**Minimum optical phonon frequency, elastic constant C13 and shear modulus across a set of crystals of two elements**

The entries of the following table give the minimum optical phonon frequency, elastic constant C13 and shear modulus of 12 crystals of two elements, as computed with PET-OMat-S in UPET. Of the quantities in the table, the mean atomic mass is the one that follows from the formula rather than from a calculation.

```
crystal  structure  min. optical phonon at Γ (cm⁻¹)  mean atomic mass (u)  C13 (GPa)  shear modulus (GPa)
VN         WC type                           569.39                    32      147.8                  259
Al2Fe       I4/mmm                           254.11                    37      102.0                   97
Al5Mo          R32                           188.88                    38      108.6                   95
Mn2Mo     P6_3/mmc                           101.94                    69      185.7                   94
CoCu          R-3m                           126.65                    61       87.2                   70
Ti3W5          R32                            99.13                   133      179.4                   65
FeCu        P4/mmm                            68.70                    60      119.7                   62
ZnNi        P4/mmm                           213.41                    62      136.0                   61
AlP       wurtzite                           102.92                    29       39.0                   46
Pd3Pt5      I4/mmm                            85.66                   162      196.2                   44
LaAg2       P6/mmm                            74.59                   118       43.2                   14
Al4Sn         R-3m                            45.87                    45       41.4                    8
```

Among all entries, the highest shear modulus is found for VN and the lowest shear modulus for Al4Sn, with values of 259 GPa and 8 GPa respectively. In these crystals, a higher shear modulus generally goes along with a higher minimum optical phonon frequency. The trend does not hold for every pair. For Mn2Mo the shear modulus is 94 GPa, higher than the 61 GPa of ZnNi, but the minimum optical phonon frequency of Mn2Mo is 101.94 cm⁻¹, which is lower than the 213.41 cm⁻¹ found for ZnNi.